This table covers minimum direct gaps for 9 crystals of space group R3. The numbers come from calculations. They were run in GPAW with PBE. Before these calculations, the structures were relaxed. The method for that step was PBEsol. The mean atomic mass is known from the formula alone. The calculations do not produce it.

```
crystal      minimum direct gap (eV)  mean atomic mass (u)
Na2ZrMoO6                       2.04                  32.9
Y3Sc2In3O12                     3.19                  44.7
NaLiBi2O6                       0.75                  54.4
Si5SnC6                         2.63                  27.6
Mg2TiSnO6                       3.27                  31.1
Zn3TeO6                         1.29                  42.0
AlIn3O6                         1.93                  46.7
LiTi2BiO6                       2.84                  40.8
Al2GaInSe6                      0.40                  71.2
```

- Mg2TiSnO6 has the largest minimum direct gap in the table, at 3.27 eV. Al2GaInSe6 has the smallest, at 0.40 eV.
- Compare the mean atomic mass with the minimum direct gap. Crystals with a higher mean atomic mass mostly have a smaller minimum direct gap. This is a tendency, not a rule.
- Not every pair fits. Y3Sc2In3O12 has the higher mean atomic mass, 44.7 u compared with 32.9 u for Na2ZrMoO6. Its minimum direct gap, 3.19 eV, is larger than the 2.04 eV of Na2ZrMoO6.

Calculations like these leave one question open. Can each crystal actually be made? They do not say, and some crystals here are only predicted.